# Formation energies across crystals that contain phosphorus

VASP 6.6.1 calculations with RPA@r2SCAN gave the formation energies of the 9 crystals that contain phosphorus set out in the table. These runs used structures relaxed previously with r2SCAN. The mean atomic mass given in the table is simply taken from the formula of each crystal.

```
crystal               mean atomic mass (u)  formation energy (eV/atom)
InP (wurtzite)                       72.90                      -0.308
GaAlP2 (P-4m2)                       39.66                      -0.665
GaP (zinc blende)                    50.35                      -0.528
Mo2AsP (Pmm2)                        74.45                      -0.475
ScPdP (half-Heusler)                 60.78                      -1.064
B2PN (Pmn2_1)                        16.65                      -0.383
AlGaPN (P3m1)                        35.42                      -0.509
In2BP3 (I-4m2)                       55.56                      -0.029
Ga4PN3 (Pm-3m)                       43.99                       0.280
```

For formation energy, the extremes are Ga4PN3 at 0.280 eV/atom and ScPdP at -1.064 eV/atom, the former being the highest and the latter the lowest in the set. As far as this table goes, knowing the formation energy of a crystal tells one little about its mean atomic mass.